**Films that contain tin and their calculated surface energy relative to the bulk and H2 and band gap**

We list below the surface energy relative to the bulk and H2 and band gap of 12 films that contain tin. None of these numbers is measured: all come from PBEsol calculations run in Quantum ESPRESSO.

```
crystal          crystal structure              film  surface energy against bulk and H2 (J/m²)  band gap (eV)
Si2GeSn(11-20)                 R3m   8.1 Å, H-capped                                       0.13           1.03
Si3Sn(100)                    P2/m   5.7 Å, H-capped                                       0.24           1.22
SiGe2Sn(11-20)                 R3m   4.1 Å, H-capped                                       0.23           1.83
GeSn(110)              zinc blende  10.8 Å, H-capped                                       0.41           0.46
Si3GeSn2(010)                 Imm2   8.3 Å, H-capped                                       0.25           0.64
Si3Ge2Sn(100)                 Imm2   4.0 Å, H-capped                                       0.22           1.46
SiGeSn2(11-20)                 R3m   6.4 Å, H-capped                                       0.34           1.10
SiSn3(11-20)                  P3m1   4.4 Å, H-capped                                       0.32           2.24
SiSn(10-11)                   R-3m  10.7 Å, H-capped                                       0.22           0.00
SiGe3Sn2(11-20)               P3m1   6.3 Å, H-capped                                       0.29           1.12
Si7Sn(010)                    Cmm2   4.8 Å, H-capped                                       0.38           0.66
Si4GeSn(010)                    Cm   6.0 Å, H-capped                                       0.22           1.39
```

If we sort the crystals by surface energy relative to the bulk and H2, their band gap follows no clear pattern. The surface energy relative to the bulk and H2 is highest for GeSn(110), at 0.41 J/m², and lowest for Si2GeSn(11-20), at 0.13 J/m².